# Computed electron affinity, surface energy and mean nearest-neighbour distance of films that contain silicon

Here are 9 films that contain silicon with their electron affinity, surface energy and mean nearest-neighbour distance. None of these numbers were measured. They come from LDA calculations run in VASP.

| crystal | crystal structure | film | electron affinity (eV) | surface energy (J/m²) | mean nearest-neighbour distance (Å) |
|---|---|---|---|---|---|
| SiO2(001) | P4_32_12 | 12.0 Å | 4.46 | 2.29 | 1.59 |
| Si2N2O(010) | Cmc2_1 | 11.0 Å | 3.71 | 2.36 | 1.65 |
| In2Si2O7(110) | C2/m | 10.3 Å | 5.23 | 1.11 | 1.72 |
| ZrSiO4(110) | I4_1/amd | 7.0 Å | 3.85 | 1.53 | 1.72 |
| SiGeSnN4(010) | P2_1/m | 6.2 Å | 5.47 | 2.10 | 1.75 |
| MgSiO3(001) | Pnma | 7.1 Å | 3.51 | 1.79 | 1.80 |
| SnSiO4(010) | Cmmm | 9.6 Å | 5.86 | 1.58 | 1.84 |
| SiPbC2(11-20) | P3m1 | 5.1 Å | 4.58 | 1.07 | 1.84 |
| NaAlSi(100) | P4/nmm | 8.1 Å | 3.48 | 0.75 | 2.66 |

Crystals with a higher surface energy mostly have a smaller mean nearest-neighbour distance. The rule is not strict, though. Not every crystal fits. MgSiO3(001) has a higher surface energy than In2Si2O7(110), 1.79 J/m² against 1.11 J/m². Yet its mean nearest-neighbour distance is larger, 1.80 Å against 1.72 Å. The mean nearest-neighbour distance ranges from 1.59 Å for SiO2(001) up to 2.66 Å for NaAlSi(100).